Calculated density of states near the Fermi level and Fermi velocity for a set of crystals of space group C2/m

The table lists the density of states near the Fermi level and Fermi velocity of 15 crystals of space group C2/m, calculated at the WC level with FLEUR MaX-R8.1. The geometries used here were obtained from an earlier relaxation with PBEsol. The mean atomic mass listed in the table is derived from the composition rather than from the calculations.

| crystal | DOS within 0.2 eV of the Fermi level (states/eV per atom) | mean atomic mass (u) | mean Fermi velocity (×10⁵ m/s) |
|---|---|---|---|
| GaIn | 0.41 | 92.3 | 13.89 |
| Au | 0.29 | 197.0 | 12.57 |
| InAg | 0.32 | 111.3 | 12.12 |
| InSb | 0.52 | 118.3 | 11.70 |
| CuSn3 | 0.42 | 104.9 | 11.67 |
| Ti2SiGe | 0.52 | 49.1 | 3.56 |
| FePt3 | 1.07 | 160.3 | 3.50 |
| Mn2PdPt | 0.93 | 102.8 | 3.46 |
| NiPtRu2 | 1.41 | 114.0 | 3.08 |
| Co2NiPt | 1.05 | 92.9 | 3.00 |
| CoCuAu2 | 0.99 | 129.1 | 2.67 |
| Ni2PdPt | 1.47 | 104.7 | 2.59 |
| FeNi3 | 1.17 | 58.0 | 2.56 |
| MnFeCo2 | 1.23 | 57.2 | 2.55 |
| NiCu | 1.01 | 61.1 | 2.34 |

- The highest Fermi velocity in the table, 13.89 ×10⁵ m/s, belongs to GaIn, and the lowest, 2.34 ×10⁵ m/s, to NiCu.
- The data indicate an inverse tendency: where the density of states near the Fermi level is higher, the Fermi velocity is mostly lower.
- A counterexample is given by NiPtRu2 and NiCu. With a density of states near the Fermi level of 1.41 states/eV per atom, NiPtRu2 exceeds NiCu (1.01 states/eV per atom) in this respect, but its Fermi velocity, 3.08 ×10⁵ m/s, is higher than the 2.34 ×10⁵ m/s found for NiCu.